Each row of the table is one of 19 crystals that contain zirconium. The columns give the density of states near the Fermi level and c-axis phonon-limited resistivity at 300 K. All entries were obtained with PBEsol in the unnamed code.

| crystal | DOS within 0.2 eV of the Fermi level (states/eV per atom) | c-axis phonon-limited resistivity at 300 K (μΩ cm) |
|---|---|---|
| Zr2PdSb3 (P-4m2) | 0.54 | 185.0 |
| Zr2CuSb3 (P-4m2) | 0.59 | 127.0 |
| ZrAlWC (P6_3mc) | 0.45 | 103.9 |
| Li5Zr2 (R-3m) | 0.72 | 75.0 |
| Zr3C2 (P-3m1) | 0.49 | 63.3 |
| ZrTaGe2 (R-3m) | 0.53 | 45.8 |
| Zr3C2 (R-3m) | 0.40 | 41.4 |
| Zr4CN2 (I-4m2) | 0.61 | 39.9 |
| ZrTi2WC4 (I-4m2) | 0.32 | 39.1 |
| Zr2S (P6_3/mmc) | 0.43 | 36.5 |
| Zr3Mo2 (R-3m) | 1.03 | 30.6 |
| Zr2AlN (R-3m) | 0.37 | 28.3 |
| ZrAlNi2 (P6_3/mmc) | 0.71 | 24.8 |
| ZrTi3N4 (P4/mmm) | 0.41 | 21.6 |
| Zr3TiN4 (I4/mmm) | 0.37 | 17.6 |
| ZrTa2C3 (P-3m1) | 0.29 | 16.3 |
| ZrHfC2 (P4/nmm) | 0.14 | 15.7 |
| Zr3C2N (I4/mmm) | 0.23 | 14.5 |
| ZrTiCN (R3m) | 0.30 | 13.0 |

Where the density of states near the Fermi level is higher, the c-axis phonon-limited resistivity at 300 K is mostly higher too. Zr3Mo2 does not fit this pattern when set beside ZrAlWC. Its density of states near the Fermi level is higher, 1.03 states/eV per atom against 0.45 states/eV per atom. Its c-axis phonon-limited resistivity at 300 K is lower, 30.6 μΩ cm against 103.9 μΩ cm. ZrAlNi2 and Zr3C2 (R-3m) likewise contradict the tendency. Of the two, ZrAlNi2 has the higher density of states near the Fermi level (0.71 states/eV per atom versus 0.40 states/eV per atom). The c-axis phonon-limited resistivity at 300 K of ZrAlNi2 (24.8 μΩ cm) is still lower than that of Zr3C2 (R-3m) (41.4 μΩ cm).